### Table of density and mean nearest-neighbour distance for crystals that contain arsenic

Here the calculated density and mean nearest-neighbour distance are shown for 14 crystals that contain arsenic. The values come from SevenNet-l3i5 calculations carried out in SevenNet 0.13.0. The mean atomic mass is taken from the formula of each crystal and does not come from the calculations.

| crystal | density (g/cm³) | mean atomic mass (u) | mean nearest-neighbour distance (Å) |
|---|---|---|---|
| Li6NbAsO8 (P2) | 3.8 | 21.1 | 1.95 |
| In3Sb2As (C222) | 5.4 | 110.5 | 2.77 |
| PbAs2O6 (P-31m) | 6.3 | 50.3 | 1.95 |
| Tl3AsSe3 (R3m) | 6.9 | 132.1 | 2.76 |
| PbSbAsO6 (P-31c) | 6.5 | 55.5 | 1.98 |
| ZrAuSiAs (P4/nmm) | 9.0 | 97.8 | 2.76 |
| Al2InSbAs2 (I-4m2) | 4.4 | 73.4 | 2.58 |
| Sr3Si2As4 (C2/c) | 4.1 | 68.7 | 2.63 |
| NiAs3 (Im-3) | 6.4 | 70.9 | 2.39 |
| Mg6BiSbAs2 (Ama2) | 3.8 | 62.6 | 2.73 |
| Ni6As2P (P-6) | 8.1 | 59.2 | 2.30 |
| Ga3InAs3P (Pm) | 4.9 | 72.5 | 2.46 |
| Ce2AsN (P3m1) | 6.1 | 92.3 | 2.45 |
| V6AlAs (Pm-3) | 6.2 | 50.9 | 2.46 |

In this table, the mean atomic mass and the density show no clear relation to each other.